## Values of density and mean nearest-neighbour distance for a set of crystals of space group P-3m1

We calculated density and mean nearest-neighbour distance for 19 crystals of space group P-3m1. The method was PBE, and the program was VASP. The mean atomic mass comes straight from the formula. It is not an output of the calculations. Volumes from PBE are mostly slightly too large. As a result, the densities are slightly too low. Calculations of this kind do not tell us whether all of these crystals can be made. Some exist only on paper.

```
crystal      density (g/cm³)  mean atomic mass (u)  mean nearest-neighbour distance (Å)
ZrSiO4                 2.216                 30.55                                1.756
K5LiF6                 2.448                 26.37                                2.597
SnSiO4                 2.611                 35.13                                1.742
K2PtC2                 4.013                 59.46                                2.129
Na2PtC2                4.683                 53.02                                1.982
Sr4Nb2O9               4.782                 45.35                                2.135
Li2PtC2                5.681                 46.60                                1.822
Y2SbTe2S               5.858                 97.81                                2.973
TiTl2F6                6.059                 63.40                                2.151
CdSn2Te3               6.440                122.10                                3.139
Ag3Bi2AsS6             6.522                 84.07                                2.758
ZrNb2C3                7.340                 52.18                                2.265
CrMoC2                 7.522                 42.99                                2.102
LuZr                   8.518                133.10                                3.209
ScTaInC                8.573                 88.18                                2.444
ZrHfHg2Si2            10.569                121.18                                2.804
Ta3Nb3Ru2C4           11.308                 89.31                                2.280
HfRuN2                11.566                 76.89                                2.220
CrW2                  15.354                139.89                                2.591
```

In this set, LuZr has the largest mean nearest-neighbour distance: 3.209 Å. SnSiO4 lies at the other end, with 1.742 Å. Now compare mean nearest-neighbour distance and mean atomic mass. Crystals with a larger mean nearest-neighbour distance mostly have a higher mean atomic mass as well. This is a tendency, not a strict rule. The trend does not hold for every pair. Compare K5LiF6 with K2PtC2. The mean nearest-neighbour distance of K5LiF6 is 2.597 Å, that of K2PtC2 is 2.129 Å. But the mean atomic mass of K5LiF6 is lower, at 26.37 u against 59.46 u. A similar mean nearest-neighbour distance does not mean a similar mean atomic mass. K5LiF6 and CrW2 show this. The mean nearest-neighbour distance is 2.597 Å against 2.591 Å, but the mean atomic mass is 26.37 u against 139.89 u.